**How crystals of four elements compare in Debye temperature, bulk modulus and volume per atom**

Here we compare 11 crystals of four elements by their Debye temperature, bulk modulus and volume per atom. Every value comes from a MACE-MPA-0 calculation in MACE.

```
crystal,elastic Debye temperature (K),bulk modulus (GPa),volume per atom (Å³)
Hf2TaC2N (P-3m1),549,302,11.684
Co2W2BAs (Pmn2_1),423,307,11.694
FeNi2Ir3Si3 (P3m1),263,202,14.033
Ba2HfRuO6 (Fm-3m),457,167,14.091
NiPtIr2Si4 (Pm),388,185,14.154
PtIr2RuSi4 (Pm),381,197,14.545
Ti3V3Si2Ge (P-62m),521,144,14.629
Si3Ge2Sn2C3 (P3m1),354,103,17.141
BPS3O (P1),436,41,17.549
KNbSO2 (P4mm),379,64,19.541
ZnAlGaSe4 (I-4),261,42,25.151
```

Between BPS3O, at 41 GPa, and Co2W2BAs, at 307 GPa, lie the bulk moduli of all the other crystals. Where the bulk modulus is higher, the volume per atom tends to be smaller. Compare PtIr2RuSi4 with Ba2HfRuO6. The bulk modulus is higher for PtIr2RuSi4, 197 GPa against 167 GPa, and still the volume per atom of PtIr2RuSi4 is larger: 14.545 Å³ against 14.091 Å³.

Calculations like these say nothing about whether each crystal can be made, and some of the crystals are purely theoretical.